Maximum zone-centre phonon frequency without LO shift and density of crystals that contain selenium

We calculated the maximum zone-centre phonon frequency without LO shift and density of 17 crystals that contain selenium with PET-OMAD-S, using UPET. The results are shown in the table below. Unlike the other columns, the mean atomic mass needs no calculation of this kind. We can work it out from the formula alone.

| crystal | structure | max. phonon at Γ, no LO shift (cm⁻¹) | mean atomic mass (u) | density (g/cm³) |
|---|---|---|---|---|
| Ta3VSe10 | Amm2 | 356.1 | 99 | 5.2 |
| Mg2Hg2Te2SeS | Pmm2 | 338.0 | 102 | 5.7 |
| K4TiSe4 | P-43m | 332.7 | 58 | 3.0 |
| Si2Se3S | Fmm2 | 274.4 | 54 | 4.7 |
| Zn2Cd6Se5S3 | R3m | 257.8 | 81 | 6.6 |
| Sc2GeTe2Se2 | Pmm2 | 232.7 | 82 | 5.4 |
| Cu3Se2 | P4mm | 231.8 | 70 | 7.2 |
| GaCd2AgSe4 | I-42m | 231.2 | 90 | 5.7 |
| Hg4Se3S | P-4m2 | 226.1 | 134 | 8.0 |
| CdPb2SeS2 | P-3m1 | 225.0 | 112 | 7.6 |
| MgPb4TeSe4 | R3m | 221.9 | 130 | 7.7 |
| Cd2PbSe2S | P-3m1 | 205.8 | 104 | 7.4 |
| Pb4Te2SeS | Pm | 189.1 | 149 | 7.8 |
| ZnCd6Te6Se | Cm | 180.2 | 113 | 5.8 |
| ZnPbSe2 | R-3m | 160.1 | 108 | 7.8 |
| CdSnTeSe | P3m1 | 147.6 | 109 | 5.5 |
| GaIn3Te3Se | Cm | 134.9 | 109 | 6.8 |

Among these crystals, the maximum zone-centre phonon frequency without LO shift is highest for Ta3VSe10, where it reaches 356.1 cm⁻¹. It is lowest for GaIn3Te3Se, at 134.9 cm⁻¹. In this table, a higher mean atomic mass mostly comes with a lower maximum zone-centre phonon frequency without LO shift. We should read this as a tendency, since not every pair of crystals follows it. Hg4Se3S does not follow this pattern. Its mean atomic mass of 134 u is higher than the 108 u of ZnPbSe2, yet its maximum zone-centre phonon frequency without LO shift, 226.1 cm⁻¹, is higher than that of ZnPbSe2 (160.1 cm⁻¹).